**Comparing films with (10-10) faces by work function, mean nearest-neighbour distance, surface energy and density of states near the Fermi level**

For 11 films with (10-10) faces we calculated the work function, mean nearest-neighbour distance, surface energy and density of states near the Fermi level with r2SCAN+rVV10 in the unnamed plane-wave code, and the results are in the table below.

```
crystal          crystal structure    film  work function (eV)  mean nearest-neighbour distance (Å)  surface energy (J/m²)  DOS within 0.2 eV of the Fermi level (states/eV per atom)
CoS(10-10)               NiAs type  11.4 Å               5.327                                 2.25                   0.97                                                       0.70
Y(10-10)                       hcp   9.3 Å               3.449                                 3.47                   1.16                                                       1.79
Cu3Ge(10-10)              P6_3/mmc  13.6 Å               4.747                                 2.53                   1.38                                                       0.33
MgSc2N(10-10)             P6_3/mmc   8.3 Å               3.193                                 2.38                   1.60                                                       0.90
AlNi(10-10)                   R-3m   7.1 Å               4.448                                 2.35                   1.81                                                       0.52
MgGa3Ni4(10-10)               R-3m   5.9 Å               4.243                                 2.39                   1.91                                                       0.59
Ni2Cu7(10-10)                P-31m  11.2 Å               4.558                                 2.44                   2.44                                                       0.64
Nb2Al3Cu(10-10)           P6_3/mmc   8.8 Å               4.285                                 2.59                   2.47                                                       0.56
Ti3Al2Mo(10-10)              P-3m1  11.6 Å               4.048                                 2.67                   2.63                                                       0.65
NbN(10-10)               NiAs type   7.8 Å               3.816                                 2.15                   2.75                                                       0.40
CoRe3(10-10)              P6_3/mmc  13.8 Å               4.848                                 2.61                   3.87                                                       0.90
```

The density of states near the Fermi level and the work function show no obvious trend against each other in this set. In terms of work function, MgSc2N(10-10) sits at the low end with 3.193 eV and CoS(10-10) at the high end with 5.327 eV.